**Computed electron affinity, surface energy and minimum direct gap of selected films that contain antimony**

This file covers 20 films that contain antimony. Their electron affinity, surface energy and minimum direct gap are results of calculations with r2SCAN in VASP, not measured values.

```
crystal	crystal structure	film	electron affinity (eV)	surface energy (J/m²)	minimum direct gap (eV)
CuSbS2(100)	Pnma	12.0 Å	4.81	0.48	0.57
ZrCoSb(110)	half-Heusler	4.3 Å	3.62	1.75	0.40
Na3Sb(110)	Fm-3m	5.3 Å	2.46	0.37	0.58
InAlSb2(11-20)	R3m	6.7 Å	4.63	0.55	0.57
Ga6SbAs5(10-10)	P31m	18.2 Å	3.91	0.62	1.07
NaCdSb(010)	Pnma	7.1 Å	3.55	0.44	0.78
AlIn2Sb3(100)	I-4m2	9.2 Å	3.84	0.49	1.08
InSb(110)	zinc blende	4.6 Å	3.71	0.37	1.59
AlGaIn3Sb5(11-20)	R3m	4.5 Å	3.72	0.40	1.61
LiSbO3(11-20)	R-3	10.4 Å	4.82	1.50	2.79
B5Sb2AsP2(11-20)	R3m	3.4 Å	4.05	0.89	1.62
AlBSbN(11-20)	P3m1	3.4 Å	3.01	0.22	2.03
AlGa4Sb5(100)	Imm2	8.8 Å	3.93	0.59	0.89
Al4Sb3As(11-20)	R3m	4.3 Å	3.66	0.53	2.03
RhSbS(001)	P2_13	6.0 Å	4.53	0.98	0.48
SrCaSb(100)	I4/mmm	4.8 Å	2.16	0.55	0.57
CaSb2O6(11-20)	P-31m	10.6 Å	5.05	1.52	2.44
Al2InSb3(100)	I-4m2	11.1 Å	4.13	0.57	1.19
AlIn4Sb5(010)	Cm	9.1 Å	3.80	0.46	1.19
AlSb(110)	zinc blende	8.8 Å	4.08	0.65	1.58
```

The minimum direct gap ranges from 0.40 eV for ZrCoSb(110) to 2.79 eV for LiSbO3(11-20). The electron affinity does not follow the minimum direct gap in any evident way within this set. Although their minimum direct gap is almost equal, 0.58 eV for Na3Sb(110) and 0.57 eV for InAlSb2(11-20), the electron affinity differs markedly: 2.46 eV against 4.63 eV.